Crystals of the CsCl type: volume per atom, density of states near the Fermi level and maximum zone-centre phonon frequency without LO shift from calculation

Listed here are 16 crystals of the CsCl type together with their volume per atom, density of states near the Fermi level and maximum zone-centre phonon frequency without LO shift, which were obtained from PBE calculations in CP2K.

```
crystal  volume per atom (Å³)  DOS within 0.2 eV of the Fermi level (states/eV per atom)  max. phonon at Γ, no LO shift (cm⁻¹)
NbV                      15.9                                                      1.847                                 235.6
TiPd                     16.1                                                      1.585                                 161.3
AgW                      16.6                                                      1.281                                 155.4
HfSb                     22.5                                                      1.107                                 121.5
WSi                      14.2                                                      1.104                                 271.3
MnCd                     18.4                                                      0.743                                 164.3
SrCd                     34.8                                                      0.736                                  91.8
BaCd                     40.1                                                      0.728                                  77.0
CaCd                     29.1                                                      0.674                                 132.6
ZnNi                     12.2                                                      0.604                                 238.0
AlIn                     22.6                                                      0.463                                 150.0
GaNi                     12.5                                                      0.460                                 198.7
ScAl                     19.3                                                      0.417                                 278.7
NiSi                     11.5                                                      0.324                                 223.6
TiFe                     12.9                                                      0.289                                 243.8
RuSi                     12.7                                                      0.132                                 220.7
```

- The lowest maximum zone-centre phonon frequency without LO shift is found for BaCd (77.0 cm⁻¹), the highest maximum zone-centre phonon frequency without LO shift for ScAl (278.7 cm⁻¹).
- Moving to entries with a higher maximum zone-centre phonon frequency without LO shift, one usually finds that the volume per atom is smaller.
- This does not hold for ScAl compared with GaNi. With a higher maximum zone-centre phonon frequency without LO shift, 278.7 cm⁻¹ versus 198.7 cm⁻¹, ScAl nonetheless has a larger volume per atom, 19.3 Å³ versus 12.5 Å³.
- Splitting the table into the 4 crystals that contain cadmium and the rest gives mean values of maximum zone-centre phonon frequency without LO shift of 116.4 cm⁻¹ and 208.2 cm⁻¹, respectively.
- Each step down the group in CaCd 132.6 cm⁻¹, SrCd 91.8 cm⁻¹, BaCd 77.0 cm⁻¹ is accompanied by a decrease in the maximum zone-centre phonon frequency without LO shift.

The densities given here are likely slightly too low, since PBE usually gives volumes slightly larger than measured.